This table holds calculated maximum atomic spin moment and change in volume per atom for 11 point defects in crystals that contain boron, obtained with PBEsol in the unnamed plane-wave code.

| crystal | crystal structure | defect | max. spin moment of an atom (μB) | change in volume (%) |
|---|---|---|---|---|
| Fe2NiB3 | Cmcm | 12.5% Mn | 1.312 | 0.377 |
| FeCo2NiB2 | Cm | Cr-doped, cell of 36 atoms | 1.871 | 0.063 |
| CuBSe2 | I-42d | I-doped, cell of 32 atoms | 0.193 | 2.087 |
| Fe2B | I4/mcm | 12.5% Ga | 1.844 | 5.527 |
| Co2B | I4/mcm | P-doped, cell of 24 atoms | 0.975 | 2.745 |
| MnB2 | P6/mmm | Zn-doped, cell of 24 atoms | 2.412 | 2.412 |
| FeCoB | Ima2 | 25% C | 1.835 | -0.843 |
| AlBN2 | Pmc2_1 | Pb-doped, cell of 32 atoms | 0.172 | 4.479 |
| Fe2MoB4 | Immm | W-doped, cell of 35 atoms | 0.657 | 0.084 |
| FeNi3B4 | Pm | Mo-doped, cell of 32 atoms | 0.715 | 2.507 |
| MnIrB2P2 | P1 | S-doped, cell of 36 atoms | 2.075 | 1.204 |

The values showed no evident connection between change in volume per atom and maximum atomic spin moment. Averaged over the 3 crystals that contain cobalt, the change in volume per atom was 0.655 %, compared with 2.335 % for the others.